**Minimum optical phonon frequency, maximum zone-centre phonon frequency without LO shift and volume per atom across crystals of space group P-6m2**

Below are the minimum optical phonon frequency, maximum zone-centre phonon frequency without LO shift and volume per atom of 12 crystals of space group P-6m2, all computed with PET-MAD-S 1.6+D3(BJ) using UPET 0.3.1.

```
crystal   min. optical phonon at Γ (cm⁻¹)  max. phonon at Γ, no LO shift (cm⁻¹)  volume per atom (Å³)
MoSeS                               13.69                                433.29                 19.14
InSe                                18.42                                233.27                 29.25
Lu2BeP2S                            30.85                                918.80                 22.86
MoSnS4                              37.38                                411.80                 20.09
InS                                 21.95                                303.60                 26.22
GaInTeSe                            17.97                                294.47                 29.73
WMoTe4                              14.61                                284.73                 25.72
GaInSeS                             22.02                                327.27                 25.08
Y5AlP6                              43.40                                383.41                 26.54
MoTeSe                              21.31                                343.90                 22.90
GaTlTeSe                            15.56                                288.15                 30.50
Al2PN                             -318.62                                755.29                 16.53
```

The largest volume per atom belongs to GaTlTeSe at 30.50 Å³, the smallest volume per atom to Al2PN at 16.53 Å³. In most cases, a crystal with a higher maximum zone-centre phonon frequency without LO shift has a smaller volume per atom. Lu2BeP2S and MoSeS are an exception. With 918.80 cm⁻¹ against 433.29 cm⁻¹, Lu2BeP2S has the higher maximum zone-centre phonon frequency without LO shift, yet its volume per atom of 22.86 Å³ is larger than the 19.14 Å³ of MoSeS. The volume per atom averages 28.44 Å³ among the 3 crystals that contain gallium and 23.25 Å³ among the rest.

In this table a negative frequency denotes an imaginary mode. Its presence means the structure is unstable as given.